This memo covers 7 films that contain oxygen. Their band gap and electron affinity were calculated with GPAW using WC, and the results are tabulated below. The geometries used here are those obtained from an earlier relaxation with PBE.

```json
[
  {"crystal": "LiAlO2(001)", "crystal structure": "P4_12_12", "film": "9.4 Å", "band gap (eV)": 3.8, "electron affinity (eV)": 2.545},
  {"crystal": "LiTaO3(11-20)", "crystal structure": "R3c", "film": "10.4 Å", "band gap (eV)": 3.4, "electron affinity (eV)": 3.273},
  {"crystal": "MgZnO2(11-20)", "crystal structure": "R3m", "film": "8.2 Å", "band gap (eV)": 1.9, "electron affinity (eV)": 3.753},
  {"crystal": "Mg3Si3S2O7(001)", "crystal structure": "–", "film": "7 Å, S at the surface", "band gap (eV)": 1.7, "electron affinity (eV)": 4.330},
  {"crystal": "Rh2O3(0001)", "crystal structure": "R-3c", "film": "7.0 Å", "band gap (eV)": 0.3, "electron affinity (eV)": 4.619},
  {"crystal": "TiO2(100)", "crystal structure": "rutile", "film": "4.6 Å", "band gap (eV)": 3.1, "electron affinity (eV)": 4.908},
  {"crystal": "Ti3S2O4(001)", "crystal structure": "–", "film": "7 Å, S at the surface", "band gap (eV)": 1.0, "electron affinity (eV)": 5.930}
]
```

At the top of the range for band gap is LiAlO2(001), with 3.8 eV. At the bottom is Rh2O3(0001), with 0.3 eV. On the whole, crystals with a larger band gap have a smaller electron affinity. This does not hold for every pair. TiO2(100) has the larger band gap (3.1 eV against 1.7 eV for Mg3Si3S2O7(001)), yet its electron affinity is larger: 4.908 eV against 4.330 eV.